**Calculated outward shift of the neighbours, defect formation energy, density of states near the Fermi level and maximum shift of a host atom of nitrogen vacancies**

Below are the outward shift of the neighbours, defect formation energy, density of states near the Fermi level and maximum shift of a host atom of 12 nitrogen vacancies. These were computed, not measured. We used PBEsol as run in the unnamed plane-wave code.

```
crystal	crystal structure	defect	mean outward shift of neighbours (Å)	defect formation energy (eV)	DOS within 0.4 eV of the Fermi level (states/eV per atom)	max. shift of a host atom (Å)
ScCu2N2Cl	P-6m2	N vacancy, cell of 23 atoms	0.235	-0.9	0.5	0.87
Hf2Ti3N5	I4/mmm	N vacancy (next to 1 Hf and 5 Ti), cell of 49 atoms	0.094	2.8	0.4	0.11
Zr8C3N5	Cm	N vacancy (site 5 of 5), cell of 31 atoms	0.073	3.3	0.3	0.10
Hf2Ti5N7	C2/m	N vacancy (site 4 of 4), cell of 27 atoms	0.079	3.1	0.4	0.10
Ti4C3N	Pm-3m	N vacancy, cell of 31 atoms	0.098	3.1	0.3	0.10
MoN	P6_3mc	N vacancy (site 1 of 2), cell of 31 atoms	0.037	1.9	0.4	0.09
Sc5N4	R-3m	N vacancy (site 1 of 2), cell of 35 atoms	0.064	4.6	0.4	0.08
Hf4TiC2N3	R3m	N vacancy (site 1 of 3), cell of 29 atoms	0.056	3.3	0.3	0.08
Ti2AlN	Cmcm	N vacancy, −0.5% biaxial strain in the (10-10) plane, cell of 31 atoms	0.052	5.0	0.5	0.06
WMo7N8	Pmm2	N vacancy (site 4 of 4), cell of 31 atoms	-0.008	1.7	0.4	0.05
Ta3Nb5N8	Pm	N vacancy (site 2 of 4), cell of 31 atoms	-0.006	3.1	0.3	0.04
PaN	rock salt	N vacancy, cell of 31 atoms	0.006	1.1	1.0	0.01
```

The outward shift of the neighbours ranged from -0.008 Å for the N vacancy in WMo7N8 to 0.235 Å for the N vacancy in ScCu2N2Cl. Outward shift of the neighbours and maximum shift of a host atom tended to rise together. A larger outward shift of the neighbours usually came with a larger maximum shift of a host atom. Compare the N vacancy in PaN with the N vacancy in WMo7N8. The outward shift of the neighbours of the N vacancy in PaN was 0.006 Å, that of the N vacancy in WMo7N8 was -0.008 Å. The maximum shift of a host atom came to 0.01 Å and 0.05 Å. So the maximum shift of a host atom of the N vacancy in PaN was smaller, against the tendency. The defect energies were for neutral defects, with atoms exchanged with the pure elements.